This entry recorded the density of states near the Fermi level and density of 8 crystals of space group R-3m. All values were calculated at the r2SCAN+D3(BJ) level with VASP.

```
crystal,DOS within 0.2 eV of the Fermi level (states/eV per atom),density (g/cm³)
CuO2,0.9,5.466
LaCl,1.6,4.439
ScCl,1.6,2.878
YCl,1.8,3.692
Ti2PTe2,0.4,5.819
Sc2GeTe4,0.7,5.169
GeSe2,0.3,5.477
MgGeP2,0.4,3.804
```

The table showed a tendency for crystals of higher density to have a lower density of states near the Fermi level. Compared with MgGeP2, CuO2 had a higher density, 5.466 g/cm³ against 3.804 g/cm³, but a higher density of states near the Fermi level, 0.9 states/eV per atom against 0.4 states/eV per atom, contrary to the tendency. The 3 crystals that contain chlorine had a mean density of 3.670 g/cm³, the others a mean of 5.147 g/cm³.